The mean nearest-neighbour distance and band gap of crystals of space group Cmc2_1 that contain oxygen

We calculated the mean nearest-neighbour distance and band gap of 10 crystals of space group Cmc2_1 that contain oxygen. The calculations used AM05 and were run in SIESTA. Unlike the other columns, the mean atomic mass was not calculated. It is taken from the formula.

| crystal | mean atomic mass (u) | mean nearest-neighbour distance (Å) | band gap (eV) |
|---|---|---|---|
| Na2NiO2 | 27.3 | 2.06 | 0.60 |
| MgHg2O3 | 78.9 | 2.05 | 0.00 |
| MgZn2O3 | 33.8 | 1.97 | 1.74 |
| Na2GeO3 | 27.8 | 1.95 | 2.96 |
| MgTi2O5 | 25.0 | 1.92 | 2.81 |
| SiSb2O5 | 44.0 | 1.87 | 2.39 |
| Na2SiO3 | 20.3 | 1.86 | 4.00 |
| Ti2N2O | 27.9 | 1.85 | 2.11 |
| Li2SiO3 | 15.0 | 1.74 | 5.13 |
| Si2N2O | 20.0 | 1.68 | 5.30 |

Crystals with a larger band gap mostly have a smaller mean nearest-neighbour distance. Na2GeO3 and Ti2N2O go against this. Na2GeO3 has a larger band gap (2.96 eV against 2.11 eV), yet its mean nearest-neighbour distance is larger (1.95 Å against 1.85 Å).

The 4 crystals that contain silicon have a mean band gap of 4.21 eV. The others have a mean of 1.70 eV. The band gap ranges from 0.00 eV for MgHg2O3 to 5.30 eV for Si2N2O.